### Computed Young's modulus, band gap and transverse speed of sound for a set of crystals of space group Cmc2_1

Calculated values (PBEsol, the unnamed code) of the Young's modulus, band gap and transverse speed of sound are tabulated for 12 crystals of space group Cmc2_1.

\begin{tabular}{lrrr}
\hline
crystal & Young's modulus (GPa) & band gap (eV) & transverse speed of sound (km/s) \\
\hline
TaNbN2 & 592.39 & 0.0 & 4.545 \\
In3SbAs2 & 60.31 & 0.0 & 2.026 \\
Ge2As2O & 49.51 & 0.5 & 2.038 \\
Ba2MgAs2 & 56.11 & 0.8 & 2.178 \\
MnTe & 24.86 & 1.2 & 1.304 \\
MnSe & 30.67 & 1.3 & 1.508 \\
Ga3P2N & 159.47 & 1.5 & 3.662 \\
B3P2N & 453.99 & 1.6 & 7.894 \\
B3As2N & 390.99 & 1.6 & 5.735 \\
Al3P2N & 145.41 & 1.8 & 4.607 \\
Mg2AsN3 & 180.09 & 2.6 & 4.301 \\
Al2GaN3 & 288.07 & 3.3 & 5.187 \\
\hline
\end{tabular}

A higher transverse speed of sound tends to go with a higher Young's modulus, though not in every case. Against the tendency, the Young's modulus of B3As2N is lower than that of TaNbN2 (390.99 GPa against 592.39 GPa), although B3As2N has the higher transverse speed of sound (5.735 km/s against 4.545 km/s). The transverse speed of sound falls step by step along B3P2N 7.894 km/s, Al3P2N 4.607 km/s, Ga3P2N 3.662 km/s, where only one element changes, down its group.

Band gaps calculated with PBEsol are usually smaller than measured ones.